Calculated values: maximum zone-centre phonon frequency without LO shift, Poisson's ratio, density and elastic constant C12 of crystals that contain cobalt

Below are 18 crystals that contain cobalt with their maximum zone-centre phonon frequency without LO shift, Poisson's ratio, density and elastic constant C12. The values come from calculations with EAM, run in LAMMPS 22 Jul 2025.

```
crystal       structure  max. phonon at Γ, no LO shift (cm⁻¹)  Poisson's ratio  density (g/cm³)  C12 (GPa)
CoPt          NiAs type                                253.93           0.3706           16.379        209
Co3NiPt            P3m1                                330.62           0.4163           11.239        191
Co3Pt2            P-3m1                                314.68           0.3687           14.593        190
Fe2Co3Pt          P-3m1                                296.83           0.3448           11.720        176
FeCoPd2         Heusler                                228.79           0.4197           10.381        167
Co2Ni9Pt         P4/mmm                                312.47           0.3225           10.484        162
CoMo15            Pm-3m                                291.96           0.2936           10.055        158
Ta8Co            I4/mmm                                165.29           0.3534           16.078        155
CoNi2Mo           F-43m                                253.21           0.3925            9.023        151
Co2NiAg          I4/mmm                                259.45           0.3707            9.175        139
CoNi3Pd4            R3m                                271.38           0.3527           10.402        128
Fe5Co4Ni           R-3m                                286.25           0.3398            8.354        127
CoNi2         CdI2 type                                277.70           0.3103            8.799        127
CoNiPd             P3m1                                263.01           0.3439            9.881        123
CoCuPd            P-3m1                                273.62           0.3606            9.867        122
CoNi2Pd2            R3m                                272.55           0.3482           10.087        121
Al7Co2Ni2Cu4       P3m1                                322.65           0.3934            4.968        107
Co2NiAg            P4mm                                278.34           0.3488            9.191         78
```

The density ranges from 4.968 g/cm³ for Al7Co2Ni2Cu4 to 16.379 g/cm³ for CoPt. In general, the higher the elastic constant C12, the higher the density. Compare CoNi2Mo and CoNi2Pd2. The elastic constant C12 is higher for CoNi2Mo (151 GPa) than for CoNi2Pd2 (121 GPa). The density is lower for CoNi2Mo (9.023 g/cm³) than for CoNi2Pd2 (10.087 g/cm³). Averaged over the 11 crystals that contain nickel, the density is 9.237 g/cm³. For the others it is 12.725 g/cm³. The elastic constant C12 of CoMo15 (158 GPa) is close to that of Ta8Co (155 GPa). The density, though, is 10.055 g/cm³ for CoMo15 and 16.078 g/cm³ for Ta8Co.